# Calculated formation energy, mean nearest-neighbour distance and lattice parameter c of crystals of space group I-4m2 that contain chlorine

Runs with MACE-MPA-0 in MACE 0.3.16 give the formation energy, mean nearest-neighbour distance and lattice parameter c of 7 crystals of space group I-4m2 that contain chlorine shown below.

```json
[
  {"crystal": "KNaHCl", "formation energy (eV/atom)": -1.05, "mean nearest-neighbour distance (Å)": 2.611, "c (Å)": 11.07},
  {"crystal": "CaNiPCl", "formation energy (eV/atom)": -0.73, "mean nearest-neighbour distance (Å)": 2.534, "c (Å)": 11.46},
  {"crystal": "MgCuPCl", "formation energy (eV/atom)": -0.57, "mean nearest-neighbour distance (Å)": 2.486, "c (Å)": 12.72},
  {"crystal": "MgNiPCl", "formation energy (eV/atom)": -0.53, "mean nearest-neighbour distance (Å)": 2.455, "c (Å)": 12.63},
  {"crystal": "MgCoPCl", "formation energy (eV/atom)": -0.40, "mean nearest-neighbour distance (Å)": 2.476, "c (Å)": 12.47},
  {"crystal": "ZnNiPCl", "formation energy (eV/atom)": -0.25, "mean nearest-neighbour distance (Å)": 2.364, "c (Å)": 12.62},
  {"crystal": "CdNiPCl", "formation energy (eV/atom)": -0.09, "mean nearest-neighbour distance (Å)": 2.481, "c (Å)": 13.02}
]
```

The lattice parameter c is largest for CdNiPCl, at 13.02 Å, and smallest for KNaHCl, at 11.07 Å. As a rule, where the lattice parameter c is larger, the formation energy is higher too. Compare MgCuPCl with MgCoPCl: the lattice parameter c of MgCuPCl is larger at 12.72 Å (against 12.47 Å), but its formation energy of -0.57 eV/atom is lower than the -0.40 eV/atom of MgCoPCl.